## Crystals that contain titanium: density, formation energy and volume per atom

We calculated the density, formation energy and volume per atom of 8 crystals that contain titanium with SevenNet-0, using SevenNet 0.13.0, and collected the results in the table below. The mean atomic mass needs no calculation of this kind, since the formula fixes it.

```
crystal    structure  mean atomic mass (u)  density (g/cm³)  formation energy (eV/atom)  volume per atom (Å³)
TiO2          C222_1                    27             1.79                       -3.04                 24.74
Hf2TiO6       I4/mmm                    56             8.88                       -3.28                 10.40
Sr2HfTiO6     P4/mbm                    50             6.33                       -3.30                 13.05
CaTi2Pb2      P4/nmm                   110             6.89                        0.12                 26.53
Zr2HfTiO8        R3m                    45             6.89                       -3.24                 10.78
SrTiCuO4        I4mm                    38             5.19                       -2.05                 12.02
TiCrCuS4        Imma                    42             3.92                       -0.93                 17.65
TiFeCoPt        P4mm                    89            11.16                       -0.45                 13.30
```

Of all the crystals listed, CaTi2Pb2 has the highest formation energy at 0.12 eV/atom, while Sr2HfTiO6 has the lowest at -3.30 eV/atom. Crystals with a larger volume per atom tend to have a higher formation energy as well, though not in every case. The trend does not hold for TiO2 and TiFeCoPt. The volume per atom is 24.74 Å³ for TiO2 and 13.30 Å³ for TiFeCoPt, while the formation energy is -3.04 eV/atom for TiO2, which is lower than the -0.45 eV/atom of TiFeCoPt. The 5 crystals that contain oxygen have a mean formation energy of -2.98 eV/atom, compared with -0.42 eV/atom for the others. For Sr2HfTiO6 the volume per atom is 13.05 Å³ and for TiFeCoPt it is 13.30 Å³, which is nearly the same. The formation energies differ clearly, though, at -3.30 eV/atom and -0.45 eV/atom.